### Calculated minimum direct gaps for crystals of space group P3m1

The table below covers 16 crystals of space group P3m1. Its columns give the minimum direct gaps. None of these values was measured. They come from rev-vdW-DF2 calculations in VASP 6.6.1. Before these calculations, the structures had been relaxed with r2SCAN. The mean atomic mass is not a calculated result. It follows from the formula.

```
crystal	minimum direct gap (eV)	mean atomic mass (u)
GeC5	2.68	22
ScAlN2	3.15	25
Al2BP3	1.30	26
Si11Ge	0.93	32
Al6SbP5	0.43	37
Ga2InBN4	0.96	40
Ga2BP3	0.93	41
SiGe3	0.15	61
GaInP2	0.55	62
Ga3AlAs4	0.55	67
MgPbS2	1.60	74
ZnCdSe2	0.57	84
ZnPbS2	1.58	84
MgZn5Te5S	0.55	85
CdPbS2	1.81	96
HgPbS2	0.74	118
```

Of all crystals here, ScAlN2 has the largest minimum direct gap: 3.15 eV. SiGe3 has the smallest minimum direct gap: 0.15 eV. In this table, the mean atomic mass and the minimum direct gap show no clear relation. Here is a group series: ZnPbS2 1.58 eV, CdPbS2 1.81 eV, HgPbS2 0.74 eV. Only one element is swapped, each time for the next one down. The minimum direct gap shows no steady trend.